# Computed net spin moment per atom and degree of spin polarisation near the Fermi level of crystals that contain oxygen

The following table summarizes calculated net spin moment per atom and degree of spin polarisation near the Fermi level for 9 crystals that contain oxygen. The calculations employed r2SCAN as implemented in VASP. The crystal structures entering these calculations had been optimized with PBE. The mean atomic mass requires no calculation and is obtained from the chemical formula.

| crystal | mean atomic mass (u) | net moment per atom (μB) | degree of spin polarisation (%) |
|---|---|---|---|
| TaRuPb2O6 (Fm-3m) | 79.24 | 0.10 | 99.8 |
| LaCrPO (P4/nmm) | 59.47 | 0.63 | 29.2 |
| SrDyCdSbO6 (F-43m) | 58.03 | 0.53 | 91.4 |
| Sr2HfRuO6 (I4/m) | 55.08 | 0.20 | 100.0 |
| KHf2TiO6 (Fm-3m) | 53.99 | 0.10 | 92.4 |
| BaFe2SnO6 (P4/mmm) | 46.37 | 0.78 | 41.3 |
| SrCaRu2O6 (Imm2) | 42.58 | 0.40 | 99.9 |
| Fe3TeO6 (R3) | 39.11 | 0.42 | 11.0 |
| YFeO3 (R3c) | 38.55 | 0.99 | 12.7 |

The data indicate an inverse tendency: where the net spin moment per atom is larger, the degree of spin polarisation near the Fermi level is mostly lower. A counterexample is given by BaFe2SnO6 and Fe3TeO6. With a net spin moment per atom of 0.78 μB, BaFe2SnO6 exceeds Fe3TeO6 (0.42 μB) in this respect, but its degree of spin polarisation near the Fermi level, 41.3 %, is higher than the 11.0 % found for Fe3TeO6. Crystals that contain iron, 3 in number, show a mean net spin moment per atom of 0.73 μB, whereas the others show a mean of 0.33 μB.